Results for crystals of space group R3c that contain sulfur: minimum direct gap, mean nearest-neighbour distance and formation energy

Using PBEsol in VASP, we calculate the minimum direct gap, mean nearest-neighbour distance and formation energy for each of 7 crystals of space group R3c that contain sulfur. The table shows the values.

| crystal | minimum direct gap (eV) | mean nearest-neighbour distance (Å) | formation energy (eV/atom) |
|---|---|---|---|
| NaSbS3 | 0.381 | 2.5150 | -0.3098 |
| Au3SbS3 | 1.001 | 2.3512 | -0.1246 |
| In3SbS3 | 1.066 | 2.6202 | -0.3583 |
| Cu3SbS3 | 1.170 | 2.2651 | -0.2099 |
| Li3BiS3 | 2.686 | 2.4139 | -0.9697 |
| Li3SbS3 | 2.455 | 2.4007 | -0.9623 |
| Ag3SbS3 | 0.969 | 2.4176 | -0.1312 |

Li3BiS3 has the largest minimum direct gap in the table, 2.686 eV, and NaSbS3 has the smallest minimum direct gap, 0.381 eV. Sorting the rows by minimum direct gap shows that the formation energy mostly drops along the way, so a larger minimum direct gap tends to mean a lower formation energy. Au3SbS3 and NaSbS3 go against this tendency: Au3SbS3 has the larger minimum direct gap (1.001 eV against 0.381 eV), yet its formation energy is higher, -0.1246 eV/atom against -0.3098 eV/atom. Down one group, the minimum direct gap follows no single direction: Cu3SbS3 1.170 eV, Ag3SbS3 0.969 eV, Au3SbS3 1.001 eV.